In a series of CP2K 2026.2 calculations with PBE+D3, the gap between filled and empty levels and maximum atomic spin moment were determined for 10 point defects in crystals that contain aluminium, and the table summarizes the outcome. The crystal structures were taken from an earlier relaxation with PBE.

| crystal | crystal structure | defect | gap between filled and empty levels (eV) | max. spin moment of an atom (μB) |
|---|---|---|---|---|
| Al2P3H3O9 | P6_3/m | N-doped, cell of 34 atoms | 1.16 | 0.859 |
| AlInO3 | R32 | 16.7% N | 0.57 | 0.823 |
| Al3GaO6 | R3 | Ge-doped, cell of 40 atoms | 0.19 | 0.613 |
| Al5AsP4 | R3m | Al vacancy (site 3 of 5), cell of 69 atoms | 0.09 | 0.563 |
| AlAs | wurtzite | As vacancy, cell of 47 atoms | 0.10 | 0.528 |
| AlBN2 | P-4m2 | Pb-doped, cell of 32 atoms | 0.29 | 0.340 |
| AlN | wurtzite | Al interstitial, cell of 37 atoms | 0.00 | 0.305 |
| Al3As2P | Imm2 | As vacancy, cell of 29 atoms | 0.05 | 0.272 |
| Al2AsP | R3m | P vacancy, cell of 27 atoms | 0.00 | 0.232 |
| AlSb | wurtzite | Al-on-Sb antisite, +1% biaxial strain in the (0001) plane, cell of 36 atoms | 0.00 | 0.000 |

The maximum atomic spin moment and the gap between filled and empty levels broadly rise together: crystals whose maximum atomic spin moment is larger usually also have a larger gap between filled and empty levels. Not all crystals follow the trend, as the Al vacancy in Al5AsP4 and Pb-doped AlBN2 show. The maximum atomic spin moment is larger for the Al vacancy in Al5AsP4 (0.563 μB versus 0.340 μB), but the gap between filled and empty levels of the Al vacancy in Al5AsP4, 0.09 eV, is smaller than that of Pb-doped AlBN2, 0.29 eV. The 3 crystals that contain oxygen have a mean gap between filled and empty levels of 0.64 eV, while the remaining crystals average 0.08 eV.